The table summarizes PET-OMAD-S results from UPET for the defect formation energy, outward shift of the neighbours and maximum shift of a host atom of 18 silicon vacancies in crystals that contain germanium.

| crystal | crystal structure | defect | defect formation energy (eV) | mean outward shift of neighbours (Å) | max. shift of a host atom (Å) |
|---|---|---|---|---|---|
| Si10GeC | Cm | Si vacancy (site 3 of 10), cell of 35 atoms | 2.390 | -0.48 | 1.28 |
| SiGe | C2/m | Si vacancy, −1% biaxial strain in the (11-20) plane, cell of 35 atoms | 2.107 | -0.49 | 1.17 |
| Si13Ge | Cm | Si vacancy (site 13 of 13), cell of 27 atoms | 3.139 | -0.28 | 0.72 |
| Si3Ge5 | R3m | Si vacancy (site 3 of 3), cell of 31 atoms | 2.231 | -0.25 | 0.64 |
| Si5Ge3 | Amm2 | Si vacancy (site 3 of 4), +1% biaxial strain in the (100) plane, cell of 31 atoms | 2.804 | -0.31 | 0.62 |
| Si2GeSn | Pmm2 | Si vacancy (next to 2 Si and 2 Sn), +2% biaxial strain in the (001) plane, cell of 31 atoms | 1.839 | -0.34 | 0.56 |
| Si2Ge5C | P3m1 | Si vacancy (next to 4 Ge), −0.5% biaxial strain in the (0001) plane, cell of 31 atoms | 1.644 | -0.31 | 0.48 |
| Si3Ge | Pm | Si vacancy (site 3 of 9), cell of 23 atoms | 2.820 | -0.17 | 0.43 |
| Si2GeC | P6_3mc | Si vacancy (4-fold site), cell of 31 atoms | 0.015 | 0.11 | 0.41 |
| Si3GeSnC3 | P3m1 | Si vacancy (site 2 of 3), cell of 31 atoms | -0.113 | 0.08 | 0.37 |
| Si3GeC2 | Pmm2 | Si vacancy (site 2 of 4), cell of 23 atoms | 0.872 | 0.24 | 0.36 |
| WSiGe | C2/m | Si vacancy, cell of 35 atoms | 2.157 | -0.01 | 0.20 |
| MoSiGe | I4mm | Si vacancy, cell of 26 atoms | 1.822 | 0.00 | 0.19 |
| W2Mo2Si7Ge | Pm | Si vacancy (site 1 of 7), cell of 23 atoms | 2.119 | -0.01 | 0.17 |
| NbW2Si5Ge | Cm | Si vacancy (site 5 of 5), cell of 26 atoms | 2.637 | -0.02 | 0.14 |
| NbWSi3Ge | Amm2 | Si vacancy (next to 3 Ge, 3 Nb, 2 Si and 2 W), cell of 35 atoms | 2.327 | 0.00 | 0.13 |
| Ti2Si3Ge | C2 | Si vacancy (next to 5 Si and 5 Ti), cell of 35 atoms | 2.437 | 0.01 | 0.08 |
| Ti4Si3Ge | P2/m | Si vacancy (site 1 of 3), cell of 31 atoms | 2.149 | -0.01 | 0.07 |

There is a general trend for the maximum shift of a host atom to be smaller where the outward shift of the neighbours is larger. Still, there are departures from the trend, such as the Si vacancy in Si3GeC2 and the Si vacancy in Ti4Si3Ge. Here the Si vacancy in Si3GeC2 has the larger outward shift of the neighbours, at 0.24 Å against -0.01 Å, while its maximum shift of a host atom is larger, at 0.36 Å against 0.07 Å. The Si vacancy in Si2GeC and the Si vacancy in NbW2Si5Ge also go against the tendency. With 0.11 Å, the Si vacancy in Si2GeC has the larger outward shift of the neighbours of the two (the Si vacancy in NbW2Si5Ge: -0.02 Å), but its maximum shift of a host atom of 0.41 Å is larger than the 0.14 Å found for the Si vacancy in NbW2Si5Ge. Here the defects carry no charge, and their energies assume that atoms are exchanged with the pure elements.